### Calculated densities of states near the Fermi level for crystals of three elements

We calculated the densities of states near the Fermi level of 12 crystals of three elements with rSCAN, using GPAW. The results are shown in the table below. The atomic positions and cell shapes come from an earlier relaxation with PBEsol. We should keep in mind that the mean atomic mass is not a calculated result. It is simply read off from the formula.

| crystal | structure | mean atomic mass (u) | DOS within 0.2 eV of the Fermi level (states/eV per atom) |
|---|---|---|---|
| SrMg2Pb | P4/mmm | 85.86 | 0.49 |
| Si2GeSn | Pmm2 | 61.88 | 0.09 |
| Fe2CoPt | Pmmm | 91.43 | 0.86 |
| BaLu2Hf | P-6m2 | 166.44 | 0.93 |
| LiIrF6 | R-3 | 39.14 | 0.66 |
| AlBiN2 | P4/mmm | 65.99 | 0.17 |
| NbAl2Ru | I-4m2 | 61.98 | 0.47 |
| BiSbTe3 | C2/m | 142.71 | 0.10 |
| GaAu4Pb | R3 | 177.47 | 0.34 |
| Li2AuBi | F-43m | 104.96 | 0.10 |
| CoPtB2 | Pmn2_1 | 68.91 | 0.38 |
| Ti3NiSi4 | Pm | 39.33 | 0.44 |

It is natural to ask whether the density of states near the Fermi level and the mean atomic mass are linked. For the crystals in this table, there is no clear sign that they are.